## Table of shear modulus and transverse speed of sound for crystals of space group Pm

The table lists 15 crystals of space group Pm together with their shear modulus and transverse speed of sound, calculated with PBE in the unnamed plane-wave code. Unlike the other columns, the mean atomic mass is obtained from the formula and not from calculation.

| crystal | mean atomic mass (u) | shear modulus (GPa) | transverse speed of sound (km/s) |
|---|---|---|---|
| AlInBiAs | 106 | 21.7 | 1.95 |
| In6SbAs5 | 99 | 23.6 | 2.10 |
| Al2Ga2Sb3As | 79 | 30.9 | 2.58 |
| Ga4Sb2AsP | 79 | 34.5 | 2.62 |
| Hf5GeN8 | 77 | 45.1 | 2.35 |
| AlGaSbAs | 73 | 32.5 | 2.67 |
| Al2Ga2SbAs3 | 67 | 36.8 | 2.87 |
| Al3SbAs2 | 59 | 35.4 | 3.05 |
| ZrAsPS6 | 43 | 9.2 | 1.87 |
| AlGaIn2O6 | 42 | 77.9 | 3.59 |
| Ga3AlN4 | 37 | 107.7 | 4.51 |
| HfSi4GeN8 | 34 | 61.1 | 3.60 |
| Si4GeSnN8 | 30 | 83.3 | 4.49 |
| Si7SnC8 | 26 | 162.6 | 6.52 |
| KNaH2S2 | 21 | 5.4 | 1.83 |

The highest shear modulus in the table belongs to Si7SnC8, with 162.6 GPa, and the lowest to KNaH2S2, with 5.4 GPa. Crystals with a higher shear modulus tend to have a higher transverse speed of sound as well. The tendency does not hold for Hf5GeN8 and AlGaSbAs. With a shear modulus of 45.1 GPa, Hf5GeN8 exceeds AlGaSbAs (32.5 GPa), but the transverse speed of sound of Hf5GeN8, 2.35 km/s, is lower than that of AlGaSbAs, 2.67 km/s.